## Oxygen interstitials: calculated maximum shift of a host atom and density of states near the Fermi level

The table below gives maximum shift of a host atom and density of states near the Fermi level for 8 oxygen interstitials. All values were obtained from PBEsol calculations carried out in VASP 6.6.1.

```
crystal  crystal structure                                                                       defect  max. shift of a host atom (Å)  DOS within 0.4 eV of the Fermi level (states/eV per atom)
Cu                     fcc                                             O interstitial, cell of 28 atoms                           0.16                                                       0.27
Al3CuRu               I4mm                                             O interstitial, cell of 26 atoms                           0.54                                                       0.28
BaPd2          cubic Laves                                             O interstitial, cell of 25 atoms                           0.35                                                       0.36
BaPtP                P2_13                                             O interstitial, cell of 25 atoms                           0.12                                                       0.37
Ti2AlN            P6_3/mmc                                             O interstitial, cell of 33 atoms                           0.14                                                       0.42
Nb2N                 P-31m                                             O interstitial, cell of 28 atoms                           0.06                                                       0.46
LaGa2                 Cmmm  O interstitial, −2.4% biaxial strain in the (11-20) plane, cell of 25 atoms                           0.39                                                       0.51
Te                   Pm-3m                                             O interstitial, cell of 33 atoms                           0.24                                                       0.56
```

For these crystals, knowing the maximum shift of a host atom says little about the density of states near the Fermi level. The values of the density of states near the Fermi level span a range between the O interstitial in Cu, at 0.27 states/eV per atom, and the O interstitial in Te, at 0.56 states/eV per atom.